This table holds maximum zone-centre phonon frequency without LO shift, Debye temperature, shear modulus and elastic constant C13 of 11 crystals of two elements, all worked out by calculation in the unnamed plane-wave code with PBEsol.

| crystal | structure | max. phonon at Γ, no LO shift (cm⁻¹) | elastic Debye temperature (K) | shear modulus (GPa) | C13 (GPa) |
|---|---|---|---|---|---|
| In6Rh | P4/mmm | 170.8 | 96.18 | 5.27 | 55.71 |
| BaLi5 | P6/mmm | 325.9 | 181.62 | 4.63 | 9.70 |
| Y2S3 | P-3m1 | 308.3 | 252.63 | 18.17 | 59.59 |
| Pt5Mo | P-62m | 191.2 | 268.70 | 76.82 | 222.68 |
| Nb3W5 | R32 | 275.1 | 297.83 | 76.85 | 228.99 |
| ZrAg | P4/nmm | 213.4 | 311.01 | 53.72 | 100.66 |
| Ge11Sn | P3m1 | 278.5 | 316.98 | 40.74 | 26.34 |
| Al2Ir | P-62m | 435.6 | 399.10 | 80.51 | 98.91 |
| Cr3Ge2 | P-6m2 | 385.6 | 437.28 | 72.02 | 107.71 |
| Ti3Ru2 | I4/mmm | 330.8 | 491.19 | 103.28 | 118.15 |
| Ga4C3 | R-3m | 672.6 | 585.15 | 102.30 | 55.88 |

A higher maximum zone-centre phonon frequency without LO shift tends to go with a higher Debye temperature, though not in every case. BaLi5 and ZrAg are an exception. The maximum zone-centre phonon frequency without LO shift of BaLi5, 325.9 cm⁻¹, exceeds that of ZrAg, 213.4 cm⁻¹, yet the Debye temperature of BaLi5 is lower: 181.62 K against 311.01 K. A further exception is Y2S3 against Nb3W5. Its maximum zone-centre phonon frequency without LO shift is higher, 308.3 cm⁻¹ to 275.1 cm⁻¹, but its Debye temperature, 252.63 K, is lower than the 297.83 K of Nb3W5. At the top of the range in maximum zone-centre phonon frequency without LO shift stands Ga4C3, with 672.6 cm⁻¹. At the bottom stands In6Rh, with 170.8 cm⁻¹.